Sulfur-doped crystals that contain iodine: distance to the site's neighbours, gap between filled and empty levels and substitution energy

The table below gives calculated values of the distance to the site's neighbours, gap between filled and empty levels and substitution energy for 6 sulfur-doped crystals that contain iodine. All calculations used PBEsol as implemented in the unnamed plane-wave code.

| crystal | crystal structure | defect | mean distance to neighbours (Å) | gap between filled and empty levels (eV) | substitution energy (eV) |
|---|---|---|---|---|---|
| Cs2PtIBr3 | Amm2 | S-doped, cell of 28 atoms | 2.21 | 0.125 | 1.53 |
| ZnI2 | – | S-doped, sheet, cell of 36 atoms | 2.26 | 0.480 | 1.49 |
| K3I2Cl | P-3m1 | S-doped, cell of 24 atoms | 3.31 | 0.000 | 2.78 |
| Cs3RbI2Br2 | R-3m | S-doped, cell of 32 atoms | 3.62 | 0.000 | 2.89 |
| Cs3Rb3IBr2Cl3 | Cmm2 | S-doped, cell of 36 atoms | 3.81 | 0.000 | 3.08 |
| BaScIO2 | Cmcm | S-doped, cell of 30 atoms | 3.93 | 0.110 | 2.58 |

At 3.08 eV, the substitution energy of S-doped Cs3Rb3IBr2Cl3 is the highest in the table. That of S-doped ZnI2, 1.49 eV, is the lowest. Crystals with a larger gap between filled and empty levels tend to have a lower substitution energy. Defect energies are reported for neutral defects, with atoms exchanged with the pure elements.